Point defects in crystals that contain aluminium: maximum atomic spin moment, distance to the site's neighbours and change in volume per atom

We used VASP with PBE to calculate the maximum atomic spin moment, distance to the site's neighbours and change in volume per atom of 11 point defects in crystals that contain aluminium. The table shows what came out.

| crystal | crystal structure | defect | max. spin moment of an atom (μB) | mean distance to neighbours (Å) | change in volume (%) |
|---|---|---|---|---|---|
| AlGaO3 | Cm | 5.56% N | 0.56 | 1.926 | 0.82 |
| Al3InN4 | P-43m | Zn-doped, cell of 32 atoms | 0.11 | 2.036 | -1.57 |
| Al5GaN6 | R3 | Ge-doped, cell of 48 atoms | 0.19 | 2.039 | 0.85 |
| Al5InN6 | P31m | Zn-doped, cell of 36 atoms | 0.18 | 2.063 | 0.95 |
| AlN | wurtzite | Sn-doped, cell of 36 atoms | 0.18 | 2.173 | 3.22 |
| AlBN2 | Cm | 12.5% Cd | 0.27 | 2.195 | 4.07 |
| ZrAlB4 | Pmmm | V-doped, +1% biaxial strain in the (001) plane, cell of 24 atoms | 0.22 | 2.458 | -0.94 |
| AlFeCo2 | Heusler | Ga-doped, cell of 32 atoms | 2.74 | 2.494 | 0.19 |
| Al4CoNi3 | Fmmm | 12.5% Cd | 0.56 | 2.585 | 3.80 |
| Al2Co | P-3m1 | 12.5% Zn | 1.50 | 2.675 | 1.49 |
| Al5CoAg2 | P-3m1 | Zn-doped, cell of 32 atoms | 0.66 | 2.858 | -0.30 |

Zn-doped Al5CoAg2 comes out with the largest distance to the site's neighbours in the table, 2.858 Å, while AlGaO3 with 5.56% N has the smallest, 1.926 Å. Crystals with a larger maximum atomic spin moment mostly also have a larger distance to the site's neighbours. One case that goes against this is AlGaO3 with 5.56% N compared with Sn-doped AlN. With a maximum atomic spin moment of 0.56 μB against 0.18 μB, AlGaO3 with 5.56% N has the larger maximum atomic spin moment, but its distance to the site's neighbours of 1.926 Å is smaller than the 2.173 Å of Sn-doped AlN. On average, the distance to the site's neighbours is 2.653 Å for the 4 crystals that contain cobalt and 2.127 Å for the rest.